For 14 crystals that contain aluminium we calculated the Debye temperature and estimated Vickers hardness with PBEsol, using VASP 6.6.1, and the results are collected in the table below.

| crystal | elastic Debye temperature (K) | estimated Vickers hardness (GPa) |
|---|---|---|
| AlGa2In3Sb6 (P31m) | 219 | 3.6 |
| AlGaIn2Sb4 (I-4) | 227 | 3.8 |
| AlIn2SbP2 (P3m1) | 269 | 4.1 |
| AlIn5As3P3 (P3m1) | 283 | 4.7 |
| Al2GaSb2As (I-4m2) | 295 | 4.9 |
| AlIn5P6 (P-4m2) | 317 | 5.1 |
| Al3Ga3Sb2As3P (P31m) | 329 | 5.6 |
| GaAl3As4 (P-4m2) | 366 | 6.1 |
| GaAlP2 (Pmn2_1) | 466 | 7.2 |
| AlB2As3 (P3m1) | 508 | 10.7 |
| Al5GaAsPN4 (P3) | 606 | 10.7 |
| GaAlN2 (P3m1) | 728 | 17.1 |
| AlB3P4 (P-4m2) | 842 | 15.8 |
| Al2GaB3N6 (P31m) | 974 | 21.4 |

At one end of the range sits Al2GaB3N6, whose Debye temperature is 974 K, and at the other end sits AlGa2In3Sb6, with 219 K. On the whole, crystals with a higher Debye temperature also tend to have a higher estimated Vickers hardness, although the trend is not without exceptions. A counterexample is AlB3P4, whose Debye temperature (842 K) is higher than that of GaAlN2 (728 K) but whose estimated Vickers hardness (15.8 GPa) is lower than the value for GaAlN2 (17.1 GPa). The 3 crystals that contain boron have a mean Debye temperature of 775 K, compared with 373 K for the others.